### Density and mean nearest-neighbour distance of crystals of space group P4/mmm

Calculations with PBE in VASP give the density and mean nearest-neighbour distance shown here. The set holds 15 crystals of space group P4/mmm. One column is different. The mean atomic mass comes from the formula, not from the calculations.

| crystal | mean atomic mass (u) | density (g/cm³) | mean nearest-neighbour distance (Å) |
|---|---|---|---|
| Sr2CoNiO5 | 41 | 5.52 | 2.0359 |
| BaAl2PbO6 | 49 | 7.09 | 2.0736 |
| NaLaRu2O6 | 46 | 6.28 | 2.1041 |
| Ba2TiMoO6 | 51 | 6.48 | 2.1760 |
| RbNaMg2F6 | 27 | 3.42 | 2.1794 |
| CsLaBi2O7 | 73 | 6.63 | 2.2632 |
| Hf3TaC4 | 96 | 13.04 | 2.2716 |
| BaSrPb2O6 | 74 | 7.55 | 2.3317 |
| LiGa6Pd | 66 | 5.84 | 2.6301 |
| In2Pt8P | 166 | 16.86 | 2.6625 |
| CoCuHg2 | 131 | 13.29 | 2.7704 |
| InAgSe | 101 | 5.75 | 2.8004 |
| Hg4As2S | 141 | 9.10 | 2.8172 |
| CsTlI2Br | 134 | 4.78 | 3.3045 |
| SrCa | 64 | 2.18 | 4.0731 |

There is a tendency here. Crystals with a larger mean nearest-neighbour distance mostly show a higher mean atomic mass too. Not every crystal fits. SrCa has a larger mean nearest-neighbour distance than In2Pt8P (4.0731 Å against 2.6625 Å), but a lower mean atomic mass (64 u against 166 u). Look also at RbNaMg2F6 and BaAl2PbO6. With 2.1794 Å, RbNaMg2F6 has the larger mean nearest-neighbour distance of the two, while BaAl2PbO6 has 2.0736 Å. In mean atomic mass, though, RbNaMg2F6 comes out lower, with 27 u against 49 u for BaAl2PbO6. At the top of the range is SrCa, with the largest mean nearest-neighbour distance: 4.0731 Å. At the bottom is Sr2CoNiO5, with 2.0359 Å. Compare LiGa6Pd with In2Pt8P. Their mean nearest-neighbour distance values, 2.6301 Å and 2.6625 Å, nearly match. Their mean atomic mass values, 66 u and 166 u, clearly do not.